For 6 crystals with the half-Heusler structure that contain bismuth, the minimum optical phonon frequency, lattice parameter a and band gap have been calculated with PBEsol, using Quantum ESPRESSO 7.5. The results are collected in the table below.

| crystal | min. optical phonon at Γ (cm⁻¹) | a (Å) | band gap (eV) |
|---|---|---|---|
| ZrCoBi | 178.78 | 6.145 | 1.007 |
| TaRuBi | 138.02 | 6.238 | 0.528 |
| NbRuBi | 163.19 | 6.240 | 0.399 |
| CaTlBi | 82.19 | 7.398 | 0.000 |
| CaAuBi | 93.55 | 6.846 | 0.000 |
| CaHgBi | 84.82 | 7.134 | 0.000 |

For the 3 entries that contain calcium, the mean band gap amounts to 0.000 eV, as against 0.645 eV for the remainder. Where the band gap is larger, the lattice parameter a is usually smaller.